We ran r2SCAN calculations in VASP for 16 sheets that contain selenium. The table shows the resulting band gap and mean nearest-neighbour distance.

\begin{tabular}{lrr}
\hline
crystal & band gap (eV) & mean nearest-neighbour distance (Å) \\
\hline
AlIn2Se2S & 2.4 & 2.47 \\
In3TeSeS & 1.9 & 2.63 \\
In6Te3Se2S & 1.8 & 2.69 \\
YSbTe2Se & 1.4 & 2.94 \\
Bi2Sb4Te3Se6 & 1.0 & 2.87 \\
HfSe3 & 0.8 & 2.53 \\
Zr2TeSe2S & 0.4 & 2.66 \\
HfPtTe2Se2 & 0.4 & 2.61 \\
TaVSn4Se10S2 & 0.0 & 2.54 \\
TaTeSe & 0.0 & 2.66 \\
Ge2Sn2Te5Se3 & 0.0 & 2.72 \\
Ta3TeSeS4 & 0.0 & 2.51 \\
Hf2Ta2Te3SeS4 & 0.0 & 2.58 \\
NbPtTe2SeS & 0.0 & 2.56 \\
TaSnSe2S2 & 0.0 & 2.53 \\
Nb2Pt2Te4SeS3 & 0.0 & 2.52 \\
\hline
\end{tabular}

Of all crystals in the table, YSbTe2Se has the largest mean nearest-neighbour distance (2.94 Å). AlIn2Se2S has the smallest mean nearest-neighbour distance (2.47 Å). Band gap and mean nearest-neighbour distance seem unrelated in this set of crystals. Neither follows the other in a clear way.